Here are calculated values for 18 crystals of four elements, covering mean nearest-neighbour distance, density and formation energy, obtained with PBEsol using VASP 6.6.1. The mean atomic mass in the table is not a calculated result but follows directly from the formula.

```json
[
  {"crystal": "V2InTlO6", "structure": "R-3", "mean atomic mass (u)": 52, "mean nearest-neighbour distance (Å)": 1.77, "density (g/cm³)": 3.58, "formation energy (eV/atom)": -1.6201},
  {"crystal": "CsGaRu2O6", "structure": "P4/mmm", "mean atomic mass (u)": 50, "mean nearest-neighbour distance (Å)": 1.96, "density (g/cm³)": 6.43, "formation energy (eV/atom)": -1.2010},
  {"crystal": "TiTa2V2C5", "structure": "I4/mmm", "mean atomic mass (u)": 57, "mean nearest-neighbour distance (Å)": 2.09, "density (g/cm³)": 9.51, "formation energy (eV/atom)": -0.6221},
  {"crystal": "CrW2MoC4", "structure": "Cm", "mean atomic mass (u)": 70, "mean nearest-neighbour distance (Å)": 2.13, "density (g/cm³)": 11.96, "formation energy (eV/atom)": -0.1568},
  {"crystal": "Zr2HfTiN2", "structure": "Pm", "mean atomic mass (u)": 73, "mean nearest-neighbour distance (Å)": 2.16, "density (g/cm³)": 8.26, "formation energy (eV/atom)": -1.3973},
  {"crystal": "Zr3HfNb4N8", "structure": "P-6m2", "mean atomic mass (u)": 58, "mean nearest-neighbour distance (Å)": 2.21, "density (g/cm³)": 8.83, "formation energy (eV/atom)": -1.6224},
  {"crystal": "SrCoPO2", "structure": "P4/mmm", "mean atomic mass (u)": 42, "mean nearest-neighbour distance (Å)": 2.21, "density (g/cm³)": 5.07, "formation energy (eV/atom)": -0.8427},
  {"crystal": "VCoNiSi6", "structure": "I4mm", "mean atomic mass (u)": 37, "mean nearest-neighbour distance (Å)": 2.32, "density (g/cm³)": 4.64, "formation energy (eV/atom)": -0.4154},
  {"crystal": "La3Mn3Al2C2", "structure": "P-4m2", "mean atomic mass (u)": 66, "mean nearest-neighbour distance (Å)": 2.34, "density (g/cm³)": 5.74, "formation energy (eV/atom)": 0.2046},
  {"crystal": "Ba2SrRuS6", "structure": "R-3", "mean atomic mass (u)": 66, "mean nearest-neighbour distance (Å)": 2.55, "density (g/cm³)": 4.37, "formation energy (eV/atom)": -1.1516},
  {"crystal": "Li4In2CoAg", "structure": "R3m", "mean atomic mass (u)": 53, "mean nearest-neighbour distance (Å)": 2.64, "density (g/cm³)": 5.66, "formation energy (eV/atom)": -0.1582},
  {"crystal": "Hg3TeSeS", "structure": "P3m1", "mean atomic mass (u)": 140, "mean nearest-neighbour distance (Å)": 2.65, "density (g/cm³)": 7.86, "formation energy (eV/atom)": -0.1448},
  {"crystal": "Ba2CeWS6", "structure": "P4/mmm", "mean atomic mass (u)": 79, "mean nearest-neighbour distance (Å)": 2.65, "density (g/cm³)": 5.28, "formation energy (eV/atom)": -1.3880},
  {"crystal": "GeAs2Te2S2", "structure": "I-4m2", "mean atomic mass (u)": 77, "mean nearest-neighbour distance (Å)": 2.65, "density (g/cm³)": 5.66, "formation energy (eV/atom)": 0.0824},
  {"crystal": "Sr2TiNbSe6", "structure": "P-3m1", "mean atomic mass (u)": 79, "mean nearest-neighbour distance (Å)": 2.74, "density (g/cm³)": 5.45, "formation energy (eV/atom)": -1.3104},
  {"crystal": "La2CuIrSb4", "structure": "P-4m2", "mean atomic mass (u)": 128, "mean nearest-neighbour distance (Å)": 2.92, "density (g/cm³)": 8.68, "formation energy (eV/atom)": -0.7010},
  {"crystal": "Ce2GaSb4As", "structure": "Cmmm", "mean atomic mass (u)": 114, "mean nearest-neighbour distance (Å)": 3.10, "density (g/cm³)": 8.01, "formation energy (eV/atom)": -0.5901},
  {"crystal": "SrCaHg4Bi4", "structure": "P2/m", "mean atomic mass (u)": 177, "mean nearest-neighbour distance (Å)": 3.18, "density (g/cm³)": 10.61, "formation energy (eV/atom)": -0.3894}
]
```

On the whole, a larger mean nearest-neighbour distance goes along with a higher mean atomic mass in this set. The trend breaks for Li4In2CoAg relative to Zr2HfTiN2, where a larger mean nearest-neighbour distance (2.64 Å rather than 2.16 Å) comes with a mean atomic mass that is lower, namely 53 u rather than 73 u. SrCaHg4Bi4 has the largest mean nearest-neighbour distance in the table at 3.18 Å, while V2InTlO6 has the smallest at 1.77 Å. These results do not show whether each crystal can be made in practice, and some of them exist only on paper.